### Calculated transverse speed of sound, effective electron mass and effective hole mass for crystals that contain cadmium

The table below lists the transverse speed of sound, effective electron mass and effective hole mass of 8 crystals that contain cadmium, all calculated with PBE in Quantum ESPRESSO.

```
crystal       structure  transverse speed of sound (km/s)  electron mass (mₑ)  hole mass (mₑ)
Cd2TeSe           P-4m2                              1.60               0.045             0.1
MgZn2CdTe4         P3m1                              1.79               0.093             0.3
AlInCdTe4           I-4                              1.66               0.135             0.3
MgZnCd2Se2S2       Fmm2                              2.08               0.137             0.3
MgZn2CdO4          Amm2                              2.47               0.191             0.5
ZnBeCdS3           P3m1                              2.68               0.201             0.5
ZnAl4CdO8         F-43m                              4.06               0.316             0.9
ZrHfCd2O6            R3                              2.33               0.353             1.5
```

Most crystals with a larger effective electron mass also show a higher transverse speed of sound, but this holds as a tendency rather than a rule. An example that breaks the trend is ZrHfCd2O6, which has a larger effective electron mass than ZnBeCdS3 (0.353 mₑ and 0.201 mₑ) but a transverse speed of sound that is lower (2.33 km/s and 2.68 km/s).